**Table of band gap, mean nearest-neighbour distance and density for crystals of space group C2**

For 10 crystals of space group C2, we calculated the band gap, mean nearest-neighbour distance and density with PBEsol in GPAW, and the results are collected below.

```json
[
  {"crystal": "ScInSi2O7", "band gap (eV)": 3.61, "mean nearest-neighbour distance (Å)": 1.7259, "density (g/cm³)": 4.187},
  {"crystal": "Ga2Cu2SeS3", "band gap (eV)": 0.56, "mean nearest-neighbour distance (Å)": 2.2982, "density (g/cm³)": 4.745},
  {"crystal": "K2Hg3Ge2S8", "band gap (eV)": 1.42, "mean nearest-neighbour distance (Å)": 2.3907, "density (g/cm³)": 4.657},
  {"crystal": "Na6HS2Cl", "band gap (eV)": 2.56, "mean nearest-neighbour distance (Å)": 2.4699, "density (g/cm³)": 1.557},
  {"crystal": "Ti2TaAl2W3", "band gap (eV)": 0.00, "mean nearest-neighbour distance (Å)": 2.5563, "density (g/cm³)": 11.653},
  {"crystal": "LiAgP2Te6", "band gap (eV)": 0.00, "mean nearest-neighbour distance (Å)": 2.5844, "density (g/cm³)": 5.639},
  {"crystal": "TaAlAs", "band gap (eV)": 0.00, "mean nearest-neighbour distance (Å)": 2.6260, "density (g/cm³)": 9.801},
  {"crystal": "CuPt", "band gap (eV)": 0.00, "mean nearest-neighbour distance (Å)": 2.6390, "density (g/cm³)": 15.970},
  {"crystal": "Cu3Au2Sn", "band gap (eV)": 0.00, "mean nearest-neighbour distance (Å)": 2.6398, "density (g/cm³)": 12.839},
  {"crystal": "CsRbPdBr3Cl3", "band gap (eV)": 0.53, "mean nearest-neighbour distance (Å)": 2.6567, "density (g/cm³)": 4.162}
]
```

Crystals with a larger band gap mostly show a lower density, with some exceptions. Comparing K2Hg3Ge2S8 and CsRbPdBr3Cl3 shows an exception. The band gap is larger for K2Hg3Ge2S8 (1.42 eV) than for CsRbPdBr3Cl3 (0.53 eV). The density, however, is higher for K2Hg3Ge2S8 (4.657 g/cm³) than for CsRbPdBr3Cl3 (4.162 g/cm³).